In this example, VASP and r2SCAN were used to calculate the minimum direct gap, surface energy and ionisation energy for 13 films with (010) faces, and the results are collected in the table below.

| crystal | crystal structure | film | minimum direct gap (eV) | surface energy (J/m²) | ionisation energy (eV) |
|---|---|---|---|---|---|
| Pb3TeSe2(010) | C2/c | 19.8 Å | 0.65 | 0.353 | 4.78 |
| Cd5Se2S3(010) | Cm | 8.4 Å | 1.95 | 0.403 | 6.14 |
| InCuSeS(010) | Cc | 11.9 Å | 0.78 | 0.449 | 5.13 |
| PbSO3(010) | P2_1/m | 8.1 Å | 2.98 | 0.491 | 6.21 |
| CdPbAsP(010) | Cc | 8.6 Å | 0.66 | 0.525 | 5.16 |
| Al3Sb2As(010) | Imm2 | 6.4 Å | 0.54 | 0.717 | 5.39 |
| GaAlAs2(010) | Cm | 6.0 Å | 1.28 | 0.754 | 5.65 |
| Nb2O5(010) | Pmmn | 12.9 Å | 2.67 | 0.792 | 6.08 |
| Ca2Ge(010) | Pnma | 9.6 Å | 0.32 | 0.815 | 2.95 |
| AlGaAsP(010) | Cm | 11.8 Å | 1.89 | 0.877 | 5.58 |
| TiSiO4(010) | Pmc2_1 | 15.3 Å | 3.54 | 1.430 | 6.80 |
| GeSn2N4(010) | P2_1/m | 6.6 Å | 0.72 | 1.747 | 6.08 |
| InAlN2(010) | Pna2_1 | 13.3 Å | 1.70 | 1.960 | 5.69 |

As a general pattern, the minimum direct gap tends to be larger where the ionisation energy is higher. Some crystals may not follow it. Looking closely, GeSn2N4(010) and AlGaAsP(010) do not fit the pattern. The ionisation energy is 6.08 eV for GeSn2N4(010) and 5.58 eV for AlGaAsP(010), while the minimum direct gap is 0.72 eV for GeSn2N4(010) and 1.89 eV for AlGaAsP(010), so the minimum direct gap of GeSn2N4(010) is smaller. The highest ionisation energy belongs to TiSiO4(010), at 6.80 eV. At the other end sits Ca2Ge(010), whose ionisation energy of 2.95 eV is the lowest in the table.